A table of band gap on the k-point mesh and net spin moment per atom for crystals of four elements

For 8 crystals of four elements, the band gap on the k-point mesh and net spin moment per atom were calculated with PBE+U using VASP, and the results are collected in the following table. A gap below 0.1 eV counts as zero.

| crystal | structure | gap on the k-point mesh (eV) | net moment per atom (μB) |
|---|---|---|---|
| LiGd2SiGe2 | Pnnm | 0.0 | 2.454 |
| CdCoRhO4 | Pnma | 0.5 | 0.000 |
| Ba3NiIrO6 | R-3c | 0.0 | 0.091 |
| SrGd2Si2Se8 | Cc | 2.1 | 0.000 |
| BaNa4GdSi8 | Ima2 | 0.0 | 0.567 |
| RbKNi2F6 | P4/mmm | 5.7 | 0.000 |
| Fe2Ni3GeO8 | P6_3mc | 2.0 | 0.286 |
| CsCoBO3 | P2_12_12_1 | 2.9 | 0.000 |

The 3 crystals that contain gadolinium have a mean net spin moment per atom of 1.007 μB, the others one of 0.075 μB. Where the net spin moment per atom is larger, the band gap on the k-point mesh is mostly smaller. Fe2Ni3GeO8 and CdCoRhO4 run against this tendency: the net spin moment per atom of Fe2Ni3GeO8 is larger (0.286 μB against 0.000 μB), yet its band gap on the k-point mesh is larger (2.0 eV against 0.5 eV).